## Computed Young's modulus and bulk modulus for a set of crystals that contain tellurium

The table contains 10 crystals that contain tellurium. For each crystal it shows the Young's modulus and bulk modulus, calculated with Stillinger-Weber in LAMMPS.

\begin{tabular}{lrrr}
\hline
crystal & structure & Young's modulus (GPa) & bulk modulus (GPa) \\
\hline
Cd4Hg4Te7Se & P3m1 & 47.2 & 44 \\
Zn6Te4SeS & P-4m2 & 74.8 & 71 \\
Cd6TeSeS4 & R3 & 86.2 & 56 \\
Zn2CdHgTe2Se2 & Pmm2 & 60.7 & 55 \\
CdHg2Te2Se & Imm2 & 47.4 & 45 \\
Zn6Te5Se & P-4m2 & 60.7 & 58 \\
Zn4CdTe4S & Imm2 & 62.8 & 58 \\
Zn4TeSe2S & I-42m & 87.6 & 76 \\
ZnCd7Te4S4 & R3m & 65.2 & 53 \\
Zn3Cd2TeS4 & Imm2 & 76.7 & 76 \\
\hline
\end{tabular}

The Young's modulus is highest for Zn4TeSe2S, at 87.6 GPa, and lowest for Cd4Hg4Te7Se, at 47.2 GPa. The table shows a tendency for the bulk modulus to increase with the Young's modulus. Some crystals do not fit this tendency. The tendency does not hold for ZnCd7Te4S4 and Zn6Te5Se. For ZnCd7Te4S4, the Young's modulus is 65.2 GPa and the bulk modulus is 53 GPa. For Zn6Te5Se, they are 60.7 GPa and 58 GPa. So ZnCd7Te4S4 has the higher Young's modulus but the lower bulk modulus.